For this report I calculated the density, mean nearest-neighbour distance and formation energy of 11 crystals of space group R3m, using SevenNet-l3i5+D3(BJ) in SevenNet 0.13.0, and the results are gathered in the table below. The column for mean atomic mass follows from the formula alone and did not need any calculation.

| crystal | density (g/cm³) | mean atomic mass (u) | mean nearest-neighbour distance (Å) | formation energy (eV/atom) |
|---|---|---|---|---|
| GaBiCS | 6.19 | 80.69 | 2.18 | 0.2258 |
| Ga5AsP4 | 4.41 | 54.74 | 2.36 | -0.3816 |
| HgZnTe2 | 6.86 | 130.29 | 2.71 | -0.2358 |
| PbTiO3 | 8.00 | 60.61 | 2.00 | -2.3646 |
| Al5AsP4 | 2.68 | 33.37 | 2.36 | -0.5625 |
| ScGaO3 | 4.60 | 32.54 | 2.03 | -2.5063 |
| ZnCdSeS | 5.03 | 72.21 | 2.45 | -0.6416 |
| GaSe | 5.03 | 74.35 | 2.46 | -0.5633 |
| In5AsP4 | 4.91 | 77.29 | 2.56 | -0.1732 |
| MgCdSeS | 4.03 | 61.94 | 2.49 | -0.9630 |
| Cs2PbI3Cl3 | 4.60 | 106.67 | 3.00 | -1.3282 |

Of the crystals in the table, Cs2PbI3Cl3 has the largest mean nearest-neighbour distance (3.00 Å) and PbTiO3 has the smallest mean nearest-neighbour distance (2.00 Å). On the whole, crystals with a larger mean nearest-neighbour distance also have a higher mean atomic mass, although the pattern is not perfect. One exception concerns MgCdSeS and GaBiCS. The mean nearest-neighbour distance is larger for MgCdSeS (2.49 Å) than for GaBiCS (2.18 Å), while the mean atomic mass of MgCdSeS, at 61.94 u, is lower than that of GaBiCS, at 80.69 u.